Crystals with the spinel structure and their calculated elastic constant C44 and bulk modulus

All values of elastic constant C44 and bulk modulus in the table refer to 7 crystals with the spinel structure and were computed with LAMMPS 22 Jul 2025 at the rigid-ion Morse level.

<table>
<tr><th>crystal</th><th>C44 (GPa)</th><th>bulk modulus (GPa)</th></tr>
<tr><td>Mn2SiO4</td><td>79.68</td><td>151</td></tr>
<tr><td>Sc2ZnO4</td><td>85.57</td><td>168</td></tr>
<tr><td>Mg2SnO4</td><td>91.14</td><td>148</td></tr>
<tr><td>Mg2SiO4</td><td>107.39</td><td>182</td></tr>
<tr><td>MgAl2O4</td><td>120.76</td><td>210</td></tr>
<tr><td>Al2NiO4</td><td>123.80</td><td>223</td></tr>
<tr><td>ZnAl2O4</td><td>128.21</td><td>227</td></tr>
</table>

The highest bulk modulus in the table is found for ZnAl2O4, at 227 GPa, and the lowest for Mg2SnO4, at 148 GPa. Across the table, the bulk modulus generally follows the elastic constant C44: where the elastic constant C44 is higher, the bulk modulus is usually higher too. This trend does not hold for every pair, however. Of Mg2SnO4 and Mn2SiO4, Mg2SnO4 has the higher elastic constant C44 (91.14 GPa against 79.68 GPa), yet its bulk modulus (148 GPa) is lower than that of Mn2SiO4 (151 GPa). A mean bulk modulus of 220 GPa is found for the 3 crystals that contain aluminium, against 162 GPa for the remaining crystals.